## Computed mean nearest-neighbour distance and density across crystals that contain zirconium

Table of mean nearest-neighbour distance and density, calculated with PET-OMat-S in UPET, covering 14 crystals that contain zirconium. Mean atomic masses were taken from the formulae and are not outputs of the runs.

```
crystal     structure  mean nearest-neighbour distance (Å)  density (g/cm³)  mean atomic mass (u)
Ba2ZrHfO6      P4/mmm                                 2.28            7.085                  64.0
ZrTi3O8          C222                                 1.96            4.037                  30.2
ZrTiTa2Co8       P3m1                                 2.49           10.516                  81.0
ZrGeN2          P-6m2                                 2.30            6.179                  48.0
ZrTi3N2          Amm2                                 2.12            5.428                  43.8
ZrPdSi2        P4/mmm                                 2.78            6.647                  63.5
SrCaZrHfO6      F-43m                                 2.23            5.784                  49.3
ZrCoNiSi2       I-4m2                                 2.39            6.449                  53.0
ZrHfS4           Cmmm                                 2.52            4.752                  66.3
Zr6GaTe2        P-62m                                 2.87            7.330                  96.9
ZrTiGe         P4/nmm                                 2.65            6.270                  70.6
CaZrMoO6         P312                                 2.01            4.323                  35.9
ZrZnCu2Se4       Ama2                                 2.44            5.708                  74.9
ZrVMnOs         F-43m                                 2.69           10.779                  96.8
```

Range of mean nearest-neighbour distance: from 1.96 Å for ZrTi3O8 up to 2.87 Å for Zr6GaTe2. Most crystals with a larger mean nearest-neighbour distance have a higher mean atomic mass too, but the trend is not strict. ZrPdSi2 goes against this: its mean nearest-neighbour distance is larger than that of ZrTiTa2Co8 (2.78 Å against 2.49 Å), yet its mean atomic mass of 63.5 u is lower than the 81.0 u of ZrTiTa2Co8.